Using MACE-MPA-0 as implemented in MACE 0.3.16, the minimum optical phonon frequency, transverse speed of sound, longitudinal speed of sound and shear modulus were calculated for 13 crystals of space group R-3m that contain oxygen. The results are shown below.

```
crystal	min. optical phonon at Γ (cm⁻¹)	transverse speed of sound (km/s)	longitudinal speed of sound (km/s)	shear modulus (GPa)
Li2NbFe3O8	53	3.6	6.6	52
Ga6O	64	2.1	3.8	21
Zn2Al3GaO8	166	4.3	7.9	90
Mg3ZnSi2O8	119	5.1	8.7	99
KSbO2	-174	2.6	5.0	32
LiSbO2	-197	1.9	4.5	18
Li3NbGa3O8	68	3.1	5.8	45
LiAsO2	-206	2.2	4.8	20
LiPO2	-388	2.8	6.0	23
InAuO2	85	2.0	4.1	37
LuSiO	97	3.3	5.7	80
Cu3AgO2	57	0.9	3.5	5
Mg6CdO7	73	4.7	7.9	94
```

- The highest minimum optical phonon frequency in the table is that of Zn2Al3GaO8, at 166 cm⁻¹. At the other end stands LiPO2, with -388 cm⁻¹.
- If we order the crystals by shear modulus, the minimum optical phonon frequency mostly increases along the list as well.
- A case that runs against it is LiPO2, whose shear modulus of 23 GPa exceeds the 5 GPa of Cu3AgO2, while its minimum optical phonon frequency of -388 cm⁻¹ is lower than the value for Cu3AgO2, 57 cm⁻¹.
- The trend also fails for Li2NbFe3O8 and Ga6O: Li2NbFe3O8 has the higher shear modulus of the two (52 GPa against 21 GPa), but its minimum optical phonon frequency is lower, 53 cm⁻¹ compared with 64 cm⁻¹ for Ga6O.
- When one element is replaced by the one below it in the periodic table, the minimum optical phonon frequency goes up each time (LiPO2 -388 cm⁻¹, LiAsO2 -206 cm⁻¹, LiSbO2 -197 cm⁻¹).

Look at the phonon frequencies listed in the table. Any value printed with a minus sign is really an imaginary frequency, and its presence means the structure is not stable in the form given. Keep in mind that these calculations cannot show whether every crystal listed can actually be made, and some are known only on paper.